# Computed values of band gap, electron affinity and ionisation energy for sheets that contain tellurium

For 9 sheets that contain tellurium, the band gap, electron affinity and ionisation energy were calculated with r2SCAN in GPAW 26.7.0, and the results are collected in the following table. Prior to these calculations, the structures had been relaxed with rev-vdW-DF2.

| crystal | form | band gap (eV) | electron affinity (eV) | ionisation energy (eV) |
|---|---|---|---|---|
| WTeSe | 4 layers | 0.4 | 3.2 | 3.590 |
| WTe2 | 3 layers | 1.0 | 3.7 | 4.740 |
| SnTe | 2 layers | 0.3 | 4.0 | 4.309 |
| Ge2TeSe | single layer | 0.6 | 3.7 | 4.354 |
| MoTe2 | turned 180°, Te over Mo | 1.1 | 3.9 | 4.973 |
| WMoTe4 | single layer | 1.2 | 3.7 | 4.905 |
| WMoTe2Se2 | single layer | 1.4 | 3.7 | 5.049 |
| Pb2TeSe | single layer | 1.1 | 3.4 | 4.501 |
| SnSb2Te4 | parallel, Te over a deeper Te | 0.5 | 4.2 | 4.691 |

Crystals with a higher ionisation energy tend to have a larger band gap as well. The tendency does not hold for WTe2 and Pb2TeSe. Here WTe2 has the higher ionisation energy (4.740 eV, against 4.501 eV for Pb2TeSe), but its band gap, 1.0 eV, is smaller than the 1.1 eV found for Pb2TeSe. A nearly equal ionisation energy is found for WTe2 (4.740 eV) and SnSb2Te4 (4.691 eV), whereas the band gap is 1.0 eV for the former and 0.5 eV for the latter. The values of the band gap extend from 0.3 eV, obtained for SnTe, up to 1.4 eV, obtained for WMoTe2Se2. The mean band gap is 1.2 eV among the 3 crystals that contain molybdenum and 0.7 eV among the remaining ones.